**Density of states near the Fermi level and net spin moment per atom across crystals of space group P6_3/mmc**

For this table we took 8 crystals of space group P6_3/mmc and ran PBE calculations in CP2K to get their density of states near the Fermi level and net spin moment per atom. Before any of this, the crystal structures had been relaxed with PBEsol. Unlike the other columns, the mean atomic mass needed no calculation, since the formula fixed it.

| crystal | mean atomic mass (u) | DOS within 0.2 eV of the Fermi level (states/eV per atom) | net moment per atom (μB) |
|---|---|---|---|
| ScMnO3 | 29.58 | 0.140 | 0.77 |
| TiP | 39.42 | 0.362 | 0.12 |
| MnSbO3 | 44.94 | 0.107 | 0.80 |
| Fe2Si | 46.59 | 0.857 | 1.14 |
| BaVS3 | 56.89 | 0.699 | 0.15 |
| CsCrCl3 | 58.25 | 0.550 | 0.80 |
| Mn2Sn | 76.20 | 0.540 | 2.04 |
| NiPd3 | 94.49 | 2.691 | 0.00 |

Between net spin moment per atom and density of states near the Fermi level we found no clear relation in this table.